Band gap and effective electron mass of crystals of space group Fm-3m

For 7 crystals of space group Fm-3m, the band gap and effective electron mass below were computed with LDA using Quantum ESPRESSO. All structures had been relaxed with PBEsol first. The mean atomic mass is not a calculated result but follows from the formula. These calculations do not show whether all of these crystals can be made. Some exist only on paper.

```
crystal    band gap (eV)  electron mass (mₑ)  mean atomic mass (u)
Cs2SiF6             7.02                0.49                 45.32
Cs2NaYCl6           4.93                1.31                 59.04
Cs2KYCl6            4.87                0.40                 60.65
Cs2YAgCl6           3.54                0.36                 67.53
CaTi2GeO6           1.93                0.55                 30.44
CsKCd2Cl6           1.48                0.23                 60.95
MgZnTl2H6           0.62                0.24                 50.45
```

In most pairs of crystals, the one with the larger band gap also has the larger effective electron mass. Compare Cs2KYCl6 and CaTi2GeO6: the band gap is 4.87 eV against 1.93 eV, so larger for Cs2KYCl6, but the effective electron mass of Cs2KYCl6, 0.40 mₑ, is smaller than the 0.55 mₑ of CaTi2GeO6.

The effective electron mass is largest for Cs2NaYCl6, at 1.31 mₑ, and smallest for CsKCd2Cl6, at 0.23 mₑ. The 3 crystals that contain yttrium have a mean effective electron mass of 0.69 mₑ, the others one of 0.38 mₑ. The band gap hardly separates Cs2NaYCl6 (4.93 eV) from Cs2KYCl6 (4.87 eV), but the effective electron mass does: 1.31 mₑ against 0.40 mₑ.